**Table of density and volume per atom for crystals that contain aluminium**

Listed below are 8 crystals that contain aluminium with their density and volume per atom, as obtained from PBE calculations in VASP 6.6.1. Mean atomic masses are taken from the formulas, not from the calculations.

| crystal | structure | density (g/cm³) | mean atomic mass (u) | volume per atom (Å³) |
|---|---|---|---|---|
| ScAlGa2N4 | Pm | 4.56 | 33 | 12.175 |
| AlSbP2Cl2 | P2/m | 3.38 | 47 | 23.066 |
| Al3In | I4/mmm | 4.22 | 49 | 19.241 |
| Al2CuAg | P4/mmm | 6.12 | 56 | 15.293 |
| Al8NiCuIr2 | C222 | 6.54 | 60 | 15.278 |
| AlGa2AuP4 | Pm | 4.80 | 61 | 21.056 |
| Al3In3Sb4AsP | Cm | 4.66 | 85 | 30.252 |
| AlIn4Sb5 | R3m | 5.17 | 110 | 35.185 |

The volume per atom is largest for AlIn4Sb5 (35.185 Å³) and smallest for ScAlGa2N4 (12.175 Å³). Crystals with a higher mean atomic mass tend to have a larger volume per atom. Against the trend, Al8NiCuIr2, although its mean atomic mass (60 u) is higher than that of AlSbP2Cl2 (47 u), has a volume per atom of 15.278 Å³, which is smaller than the 23.066 Å³ of AlSbP2Cl2.